Collected here are 15 crystals that contain molybdenum together with their density and mean nearest-neighbour distance, as calculated in UPET 0.3.1 with PET-OMAD-S. The mean atomic mass listed here follows from the formula and is not an outcome of the calculations.

```
crystal       structure  density (g/cm³)  mean nearest-neighbour distance (Å)  mean atomic mass (u)
NbW2Mo               Pm             14.4                                2.739                139.13
WMo2              P-3m1             13.4                                2.716                125.25
NiWMo2             Cmm2             12.7                                2.562                108.61
InMo6As            Pm-3             10.3                                2.525                 95.68
TaWMo2Si4Ge4       Imm2              9.3                                2.637                 79.96
Au2MoO4          spinel              9.1                                1.981                 79.13
Ti2NiMo3           P3m1              8.2                                2.664                 73.71
NbWMo2Si8         I-4m2              7.1                                2.612                 57.78
MoN              P6_3mc              9.3                                2.150                 54.98
NbMo3N4            Cmmm              9.1                                2.128                 54.60
ZrMoS4             Cmmm              4.3                                2.405                 52.57
Nb5MoB3C3          P3m1              7.7                                2.212                 52.41
MoSi2            P6_422              6.4                                2.551                 50.71
Al5Mo              R-3c              4.2                                2.704                 38.48
MoO3             P6/mmm              4.0                                1.897                 35.99
```

At 14.4 g/cm³, the density of NbW2Mo is the highest in the table. At the other end stands MoO3, whose density of 4.0 g/cm³ is the lowest. The mean atomic mass and the density largely go together: a higher mean atomic mass usually comes with a higher density.

Not every pair fits, however. Compared with MoN, Au2MoO4 has the higher mean atomic mass, 79.13 u against 54.98 u, and still its density of 9.1 g/cm³ is lower than the 9.3 g/cm³ of MoN. NbWMo2Si8 and NbMo3N4 also go against the tendency. With 57.78 u for NbWMo2Si8 and 54.60 u for NbMo3N4, NbWMo2Si8 has the higher mean atomic mass, and yet its density of 7.1 g/cm³ is lower than that of NbMo3N4 at 9.1 g/cm³. The lower density of NbWMo2Si8 compared with NbMo3N4 comes entirely from the space its atoms occupy. Its atoms are heavier on average, but its volume per atom of 13.57 Å³, against 10.02 Å³ for NbMo3N4, more than offsets this, as density is mass per atom divided by volume per atom. If we separate the 5 crystals that contain tungsten from the rest, their mean density is 11.4 g/cm³, compared with 7.3 g/cm³ for the rest.